Survey of crystals of four elements: mean nearest-neighbour distance, estimated Vickers hardness and Poisson's ratio

For 8 crystals of four elements, the mean nearest-neighbour distance, estimated Vickers hardness and Poisson's ratio were calculated with PET-OMAD-S, using UPET 0.3.1. The table collects the results.

```
crystal             mean nearest-neighbour distance (Å)  estimated Vickers hardness (GPa)  Poisson's ratio
Ga8SbP5N2 (R3m)                                   2.217                                 6             0.31
AlGa4As3P2 (Cm)                                   2.387                                 6             0.27
AlGa3In2N6 (Cm)                                   1.952                                12             0.29
Si3GeSnC3 (Cm)                                    1.996                                14             0.24
Ga6SbAsP4 (C222)                                  2.396                                 6             0.26
Ga3AsPN (P3m1)                                    2.179                                 6             0.29
AlGaIn2Sb4 (P-42m)                                2.707                                 4             0.28
In4Sb2AsP (P-42m)                                 2.652                                 3             0.30
```

There is a tendency for the mean nearest-neighbour distance to be smaller in crystals whose estimated Vickers hardness is higher. Compare Si3GeSnC3 with AlGa3In2N6: a higher estimated Vickers hardness for Si3GeSnC3 (14 GPa against 12 GPa) comes with a larger mean nearest-neighbour distance (1.996 Å against 1.952 Å). The largest mean nearest-neighbour distance belongs to AlGaIn2Sb4 (2.707 Å), the smallest mean nearest-neighbour distance to AlGa3In2N6 (1.952 Å). Some of the crystals listed exist only on paper. The calculations do not tell which of them can be made.